Crystals that contain carbon: minimum optical phonon frequency and mean nearest-neighbour distance

The table lists the minimum optical phonon frequency and mean nearest-neighbour distance of 9 crystals that contain carbon. The values were calculated with rev-vdW-DF2 in CP2K.

| crystal | structure | min. optical phonon at Γ (cm⁻¹) | mean nearest-neighbour distance (Å) |
|---|---|---|---|
| SiSnC2 | P-6m2 | -149.51 | 1.95 |
| Si5GeC4 | I-4 | 222.60 | 1.96 |
| VC | P6_3/mmc | 326.08 | 1.99 |
| GePbC2 | P3m1 | 52.03 | 2.07 |
| NbC | P6_3/mmc | 233.34 | 2.14 |
| WC | WC type | 587.13 | 2.20 |
| GePb4C3 | Amm2 | 37.42 | 2.41 |
| Sc3TlC | Pm-3m | 118.92 | 2.45 |
| Y3PbC | Pm-3m | 88.44 | 2.65 |

The mean nearest-neighbour distance does not follow the minimum optical phonon frequency in any clear way here. The minimum optical phonon frequency ranges from -149.51 cm⁻¹ for SiSnC2 to 587.13 cm⁻¹ for WC. Some frequencies in the table are negative. By convention, these are imaginary frequencies. Their presence shows that the structure is not stable in this form.